The density of states near the Fermi level, outward shift of the neighbours and maximum shift of a host atom of point defects in crystals that contain zirconium compared

The table below lists the density of states near the Fermi level, outward shift of the neighbours and maximum shift of a host atom of 13 point defects in crystals that contain zirconium, all calculated with PBEsol in the unnamed plane-wave code.

| crystal | crystal structure | defect | DOS within 0.4 eV of the Fermi level (states/eV per atom) | mean outward shift of neighbours (Å) | max. shift of a host atom (Å) |
|---|---|---|---|---|---|
| ZrHfWMo3 | R3m | W-on-Mo antisite, cell of 24 atoms | 0.55 | 0.01 | 0.007 |
| Sc8ZrN6 | R-3 | Zr-on-Sc antisite (3-fold site), cell of 30 atoms | 0.37 | 0.01 | 0.023 |
| Zr2Al3Au | R-3m | Al-on-Au antisite, cell of 48 atoms | 0.69 | 0.03 | 0.029 |
| ZrHfTiN3 | Imm2 | Zr-on-Hf antisite, cell of 30 atoms | 0.39 | 0.03 | 0.034 |
| Zr2Ti2Si3Ge | Pm | Si-on-Ge antisite, cell of 32 atoms | 0.41 | −0.03 | 0.049 |
| ZrTiSi2 | Pmn2_1 | Zr-on-Ti antisite, cell of 32 atoms | 0.35 | 0.05 | 0.067 |
| ZrN | rock salt | Zr vacancy, cell of 53 atoms | 0.28 | 0.08 | 0.081 |
| ZrHf4C5 | C2/m | C vacancy (next to 6 Hf), cell of 29 atoms | 0.18 | 0.08 | 0.092 |
| ZrAl3 | I4/mmm | Al vacancy (site 2 of 3), cell of 39 atoms | 0.32 | −0.04 | 0.107 |
| Zr3NbN4 | Cmmm | Zr vacancy (site 1 of 2), cell of 31 atoms | 0.29 | 0.05 | 0.140 |
| ScZrGa2Ge2 | Amm2 | Sc vacancy, cell of 35 atoms | 0.43 | −0.09 | 0.150 |
| CaZrCo4Si4 | C2/m | Si vacancy (site 1 of 2), cell of 29 atoms | 0.66 | −0.08 | 0.163 |
| ZrHfFe4 | P-6m2 | Zr vacancy, cell of 35 atoms | 1.02 | −0.05 | 0.358 |

Taking the 4 crystals that contain nitrogen as one group, we find a mean outward shift of the neighbours of 0.04 Å, and for all other crystals −0.01 Å. As a rule, though not without exceptions, a larger outward shift of the neighbours goes together with a lower density of states near the Fermi level in this table. One exception is the Al-on-Au antisite in Zr2Al3Au compared with the Al vacancy in ZrAl3. Its outward shift of the neighbours of 0.03 Å exceeds the −0.04 Å of the Al vacancy in ZrAl3, while its density of states near the Fermi level of 0.69 states/eV per atom is higher than the 0.32 states/eV per atom of the Al vacancy in ZrAl3.